# The band gaps of crystals of space group Cm that contain arsenic

Calculations with PBEsol+D3(BJ) in GPAW 26.7.0 supplied the band gaps for the 11 crystals of space group Cm that contain arsenic listed here. The crystal structures used here had previously been relaxed with r2SCAN. Unlike the other columns, the mean atomic mass was not calculated but derived from each formula.

```
crystal        mean atomic mass (u)  band gap (eV)
Al3GaIn2As3P3                 58.17           1.26
Al3SbAs2                      58.76           0.94
Al2Ga2InAs5                   68.28           0.74
Ga6As5P                       68.66           0.68
Zn3Ga3SbAs2S3                 64.42           0.53
Zn3Ga3Sb2AsS3                 68.33           0.15
GaIn5As6                      91.11           0.00
GaIn5Sb3As3                  102.82           0.00
In3SbAs2                     102.68           0.00
GaIn5SbAs5                    95.02           0.00
Ga3SbAs2                      80.13           0.00
```

A larger band gap usually goes along with a lower mean atomic mass, although the pattern is not strict. The tendency does not hold everywhere. For Al2Ga2InAs5, the band gap is 0.74 eV, above the 0.53 eV of Zn3Ga3SbAs2S3, but the mean atomic mass of Al2Ga2InAs5, 68.28 u, is higher than that of Zn3Ga3SbAs2S3, 64.42 u. A mean band gap of 0.98 eV is found for the 3 entries that contain aluminium, compared with 0.17 eV for the rest. With PBEsol+D3(BJ), calculated band gaps usually come out smaller than experiment shows. A calculation of this type cannot establish that a crystal can be made, and some of those considered here are so far known only from theory.